Data for crystals that contain gadolinium: calculated maximum atomic spin moment, volume per atom and formation energy

Listed here are 11 crystals that contain gadolinium with their maximum atomic spin moment, volume per atom and formation energy. These are calculated values, obtained with PBE+U in VASP, not measurements. The mean atomic mass listed here follows from the formula alone and is not an output of the calculations.

```
crystal               max. spin moment of an atom (μB)  volume per atom (Å³)  mean atomic mass (u)  formation energy (eV/atom)
Gd2Re2Br2O7 (C2/m)                                6.85                 14.61                 73.75                       -2.49
KGdAsP (P2_12_12_1)                               6.91                 28.98                 75.56                       -0.77
Gd2Pd3Ge2 (Pmma)                                  6.94                 20.43                111.29                       -0.77
GdGaSb2 (P6/mmm)                                  6.92                 26.32                117.62                       -0.59
Gd2In6Cd2Pt (P4/mmm)                              6.95                 24.26                129.39                       -0.43
GdCu3P3 (P6_3/mmc)                                6.89                 17.46                 62.97                       -0.37
Gd3Co6Sn5 (Immm)                                  6.97                 18.74                101.35                       -0.32
Gd3Au6PtB2 (R-3m)                                 7.04                 18.60                155.86                       -0.29
GdMnIn4 (Cmcm)                                    7.01                 23.88                111.91                       -0.14
GdAg12Rh (Fm-3c)                                  6.98                 19.68                111.04                        0.04
Gd5Mn2C6 (R-3m)                                   7.05                 15.44                 74.48                        0.41
```

As a rule, crystals with a higher formation energy also have a larger maximum atomic spin moment, though the tendency is not strict. One exception is GdCu3P3. Its formation energy is higher than that of Gd2Pd3Ge2 (-0.37 eV/atom against -0.77 eV/atom), yet its maximum atomic spin moment is smaller (6.89 μB against 6.94 μB). Another case that does not follow the tendency involves GdAg12Rh and Gd3Au6PtB2. With 0.04 eV/atom, the formation energy of GdAg12Rh is higher than the -0.29 eV/atom of Gd3Au6PtB2, while the maximum atomic spin moment of GdAg12Rh is smaller, 6.98 μB against 7.04 μB. Of the crystals listed, Gd5Mn2C6 has the largest maximum atomic spin moment, at 7.05 μB, and Gd2Re2Br2O7 has the smallest maximum atomic spin moment, at 6.85 μB.